# The elastic constant C11, elastic constant C33, elastic constant C44 and volume per atom of crystals that contain copper

What follows is a table of 20 crystals that contain copper, each given with its elastic constant C11, elastic constant C33, elastic constant C44 and volume per atom. None of these figures was measured: they come from calculations with MACE-MPA-0, carried out in MACE 0.3.16.

```
crystal      structure  C11 (GPa)  C33 (GPa)  C44 (GPa)  volume per atom (Å³)
BeCuO2           I-42d        221        149         75                   9.0
ZnCuGe2O6           R3        324        267         61                  10.0
Hf2AlCuO6           R3        293        245         59                  11.3
Fe2NiCu         P4/mmm        299        261        109                  11.7
AlNiCu            I4mm        149        203        102                  12.1
MgZn2Cu2O5         R3m        183        191         24                  12.2
Co3Cu2Pd          P3m1        294        305         68                  12.2
V13Cu3          P4/mmm        215        206         64                  13.0
Ni3CuSn2         P-6m2        193        243         15                  14.4
CoCuPtMo9         P4mm        279        255         80                  14.9
CaNiCuP2         I-4m2        187        131         53                  15.0
CuPt8           I4/mmm        340        291         84                  15.3
TiTaCu2Ag         I4mm        159        145         69                  15.3
LiTi4CuAg2        P4mm        148         75         39                  16.7
Zr3Al3Cu2Rh      P-62m        172        158         73                  17.2
Cu4GeP10           R3m         94        151         29                  17.3
CuSeCN             R3m         51        154          4                  19.8
In4CuAu           I422         80         90          9                  21.7
Rb4CuIrC4        P-3m1         41        272          5                  26.1
In2CuSbSe2       I-4m2         76         55         26                  28.9
```

Broadly speaking, elastic constant C11 and volume per atom move in opposite directions in this table. The tendency does not hold everywhere. For CuPt8, the elastic constant C11 is 340 GPa, above the 149 GPa of AlNiCu, but the volume per atom of CuPt8, 15.3 Å³, is larger than that of AlNiCu, 12.1 Å³.